Computed distance to the site's neighbours and change in volume per atom for a set of oxygen-doped crystals

Below are 17 oxygen-doped crystals with their distance to the site's neighbours and change in volume per atom. All values were calculated with PET-OMat-S+D3(BJ) using UPET.

| crystal | crystal structure | defect | mean distance to neighbours (Å) | change in volume (%) |
|---|---|---|---|---|
| Al2PN | R3m | O-doped, cell of 28 atoms | 2.14 | 1.34 |
| MgHgF4 | Cmmm | O-doped, −0.8% biaxial strain in the (100) plane, cell of 24 atoms | 2.09 | 0.54 |
| C | diamond | O-doped, cell of 54 atoms | 1.67 | 0.49 |
| Si3Ge3N8 | Pm | O-doped, cell of 28 atoms | 1.86 | 0.28 |
| Ga2InN3 | P3m1 | O-doped, cell of 24 atoms | 2.12 | 0.11 |
| Si5GeN8 | R-3m | O-doped, cell of 28 atoms | 1.97 | -0.01 |
| Si2GeN4 | R3m | O-doped, cell of 28 atoms | 1.97 | -0.06 |
| Al5InN6 | P3m1 | O-doped, cell of 48 atoms | 1.98 | -0.07 |
| ScN | rock salt | O-doped, cell of 32 atoms | 2.27 | -0.16 |
| Si3N4 | I-43d | O-doped, cell of 28 atoms | 1.81 | -0.20 |
| Sc4AlN5 | R-3m | O-doped, cell of 40 atoms | 2.25 | -0.22 |
| AlN | zinc blende | O-doped, cell of 54 atoms | 1.96 | -0.34 |
| GaAl3N4 | P-43m | O-doped, cell of 32 atoms | 1.98 | -0.39 |
| SiC3 | R3m | O-doped, −0.75% biaxial strain in the (0001) plane, cell of 28 atoms | 2.01 | -0.62 |
| Si5SnN8 | Pm | O-doped, cell of 28 atoms | 1.65 | -0.70 |
| Al5GaAs3P3 | P3m1 | O-doped, cell of 36 atoms | 2.24 | -2.03 |
| Na2BrF | P4/mmm | O-doped, cell of 32 atoms | 2.36 | -4.21 |

Knowing the change in volume per atom of a crystal in this table says little about its distance to the site's neighbours.